Calculations with VASP at the HSE06 level furnish the band gaps of the 13 crystals of three elements collected in the following table. The calculations start from structures that had been relaxed with PBEsol. The mean atomic mass is not a result of the calculations but follows directly from the chemical formula.

| crystal | band gap (eV) | mean atomic mass (u) |
|---|---|---|
| Pt2IN (P-4m2) | 0.0 | 132.77 |
| CdGeS2 (Pm) | 0.0 | 62.29 |
| Cd5TeS4 (R3m) | 0.6 | 81.79 |
| Al2In3Sb5 (I-4m2) | 1.1 | 100.72 |
| AlIn2As3 (I-4m2) | 1.1 | 80.23 |
| B2SbP (P-4m2) | 1.2 | 43.59 |
| Cs3CuO (P6_3/mmc) | 2.4 | 95.66 |
| ScGaN2 (Cm) | 3.0 | 35.67 |
| Na2NiO2 (P2_1/m) | 3.5 | 27.33 |
| LaTaO4 (P-4m2) | 3.5 | 63.98 |
| HfGe3O8 (Amm2) | 3.5 | 43.70 |
| NaLi3O4 (C2/m) | 4.3 | 13.48 |
| ZnCdF4 (Cmmm) | 5.3 | 42.30 |

Consider B2SbP and HfGe3O8. Their mean atomic masses are nearly equal, 43.59 u against 43.70 u, whereas their band gaps, 1.2 eV against 3.5 eV, are not. On the whole, crystals with a higher mean atomic mass have a smaller band gap, though the tendency is not without exceptions. Compare Cs3CuO with CdGeS2. With 95.66 u against 62.29 u, Cs3CuO has a higher mean atomic mass, yet its band gap of 2.4 eV is larger than the 0.0 eV of CdGeS2. Another case of this kind concerns LaTaO4 and B2SbP. Although the mean atomic mass of LaTaO4 is higher (63.98 u, as opposed to 43.59 u for B2SbP), its band gap is larger, namely 3.5 eV against 1.2 eV.